Surface energy and mean nearest-neighbour distance calculated for films with (10-10) faces

For 8 films with (10-10) faces, the surface energy and mean nearest-neighbour distance were obtained from PET-OMAD-S calculations carried out in UPET 0.3.1, and the results are compiled below.

| crystal | crystal structure | film | surface energy (J/m²) | mean nearest-neighbour distance (Å) |
|---|---|---|---|---|
| Zr(10-10) | hcp | 13.8 Å | 1.698 | 3.0696 |
| Hf2S(10-10) | P6_3/mmc | 8.8 Å | 1.969 | 2.5357 |
| AlIn2P3(10-10) | P-3m1 | 6.6 Å | 0.598 | 2.5259 |
| InP(10-10) | wurtzite | 10.7 Å | 0.611 | 2.5077 |
| ZnS(10-10) | P6_3mc | 10.9 Å | 0.864 | 2.2390 |
| Nb2C(10-10) | CdI2 type | 21.7 Å | 2.934 | 2.1639 |
| TaNbN2(10-10) | P-3m1 | 10.0 Å | 1.972 | 2.1520 |
| ZnO(10-10) | wurtzite | 8.5 Å | 0.977 | 1.8997 |

Among the crystals listed, Zr(10-10) exhibits the largest mean nearest-neighbour distance, at 3.0696 Å, while ZnO(10-10) exhibits the smallest, at 1.8997 Å. No clear relation between surface energy and mean nearest-neighbour distance is apparent in this set.